## Minimum direct gap and effective hole mass of sheets that contain tellurium

For 6 sheets that contain tellurium, we calculate the minimum direct gap and effective hole mass with LDA, running the calculations in CP2K, and collect the results in the table below. The atomic positions and cell shapes are relaxed beforehand with PBE+D3(BJ).

| crystal | form | minimum direct gap (eV) | hole mass (mₑ) |
|---|---|---|---|
| In6TeSe4S | single layer | 1.39 | 0.293 |
| InBi2SbTe6 | 2 layers | 0.54 | 0.282 |
| Sb2Te3 | 2 layers | 0.64 | 0.593 |
| InBi2SbTe4S2 | single layer | 0.76 | 0.639 |
| BiSbTe3 | 3 layers | 0.35 | 0.447 |
| CuTe2Cl | 2 layers | 0.63 | 1.507 |

Between BiSbTe3, at 0.35 eV, and In6TeSe4S, at 1.39 eV, lie the minimum direct gaps of all the other crystals. Knowing the minimum direct gap of a crystal here tells us little about its effective hole mass.